The table below lists the bulk modulus, volume per atom and Young's modulus of 7 crystals that contain tellurium, all calculated with PBEsol in the unnamed plane-wave code.

```json
[
  {"crystal": "Zn6TeSe3S2", "structure": "P2", "bulk modulus (GPa)": 73, "volume per atom (Å³)": 20.0, "Young's modulus (GPa)": 90.2},
  {"crystal": "Ga2Cu2TeS3", "structure": "C2", "bulk modulus (GPa)": 77, "volume per atom (Å³)": 20.2, "Young's modulus (GPa)": 88.8},
  {"crystal": "AlGaCuAgTe4", "structure": "I-4", "bulk modulus (GPa)": 53, "volume per atom (Å³)": 28.3, "Young's modulus (GPa)": 55.3},
  {"crystal": "Zn2Hg2TeSe2S", "structure": "P3m1", "bulk modulus (GPa)": 54, "volume per atom (Å³)": 25.9, "Young's modulus (GPa)": 48.8},
  {"crystal": "Zn2Cd2Te3Se", "structure": "P3m1", "bulk modulus (GPa)": 46, "volume per atom (Å³)": 29.5, "Young's modulus (GPa)": 44.7},
  {"crystal": "K2BiSbTe4", "structure": "C2/m", "bulk modulus (GPa)": 28, "volume per atom (Å³)": 35.3, "Young's modulus (GPa)": 40.3},
  {"crystal": "InTlTe5", "structure": "C2", "bulk modulus (GPa)": 19, "volume per atom (Å³)": 33.4, "Young's modulus (GPa)": 33.9}
]
```

The Young's modulus ranges from 33.9 GPa for InTlTe5 up to 90.2 GPa for Zn6TeSe3S2. There is a tendency here: the higher the bulk modulus, the higher the Young's modulus. It does not hold for every pair. Compared with Zn6TeSe3S2, Ga2Cu2TeS3 has the higher bulk modulus (77 GPa against 73 GPa), yet its Young's modulus of 88.8 GPa is lower than the 90.2 GPa of Zn6TeSe3S2. Among the crystals in the table, 3 contain sulfur. Their mean Young's modulus is 75.9 GPa, whereas the mean for the others is 43.5 GPa.